### Crystals of space group Pa-3: density and volume per atom

Below are calculated values of the density and volume per atom for 18 crystals of space group Pa-3. The method throughout was PET-OMat-S, run in UPET 0.3.1. Mean atomic masses are worked out from the formulae alone and are not part of the computed results.

| crystal | density (g/cm³) | volume per atom (Å³) | mean atomic mass (u) |
|---|---|---|---|
| PtBi2 | 12.74 | 26.64 | 204.3 |
| IrO2 | 12.42 | 9.99 | 74.7 |
| RhTe2 | 8.57 | 23.13 | 119.4 |
| RuO2 | 7.61 | 9.67 | 44.4 |
| CoAs2 | 7.29 | 15.85 | 69.6 |
| SnO2 | 7.22 | 11.55 | 50.2 |
| MoAs2 | 6.53 | 20.84 | 81.9 |
| CuSe2 | 6.32 | 19.41 | 73.8 |
| SnSe2 | 5.85 | 26.19 | 92.2 |
| ZnSe2 | 5.71 | 21.64 | 74.4 |
| GaAs | 5.47 | 21.94 | 72.3 |
| CoP2 | 5.02 | 13.33 | 40.3 |
| SnS2 | 4.64 | 21.83 | 60.9 |
| BaSb2 | 4.43 | 47.56 | 127.0 |
| GaP | 4.35 | 19.22 | 50.3 |
| HfV2O7 | 3.60 | 18.10 | 39.2 |
| ScHO2 | 3.59 | 9.01 | 19.5 |
| AlP | 2.52 | 19.08 | 29.0 |

Where the mean atomic mass is higher, the volume per atom is mostly larger as well, though not in every case. It does not hold for IrO2 against GaP: mean atomic mass 74.7 u against 50.3 u, but volume per atom 9.99 Å³ against 19.22 Å³, so the volume per atom of IrO2 is smaller. For volume per atom, the extremes are BaSb2 at 47.56 Å³ and ScHO2 at 9.01 Å³, the former being the largest and the latter the smallest in the set.